For 6 crystals that contain indium, we calculated band gaps with PBEsol in GPAW. The results are in the table. The structures were relaxed beforehand with PBE+D3(BJ). The mean atomic mass was not computed. It is taken from each formula.

| crystal | mean atomic mass (u) | band gap (eV) |
|---|---|---|
| Ga3InSe3S (P3m1) | 74.1 | 0.62 |
| GaInS2 (P-6m2) | 62.2 | 0.94 |
| InB5Sb3N3 (C2) | 48.0 | 0.41 |
| In2Se2S (P3m1) | 83.9 | 0.00 |
| InBiTeSe2 (R3m) | 121.9 | 0.38 |
| GaInSe2 (P-6m2) | 85.6 | 0.40 |

A higher mean atomic mass tends to go with a smaller band gap. Ga3InSe3S and InB5Sb3N3 break the trend. With 74.1 u, the mean atomic mass of Ga3InSe3S is higher than the 48.0 u of InB5Sb3N3. The band gap of Ga3InSe3S is larger, though: 0.62 eV against 0.41 eV.

The largest band gap is found for GaInS2 (0.94 eV), the smallest band gap for In2Se2S (0.00 eV). The 3 crystals that contain gallium have a mean band gap of 0.65 eV. For the others, the mean is 0.26 eV.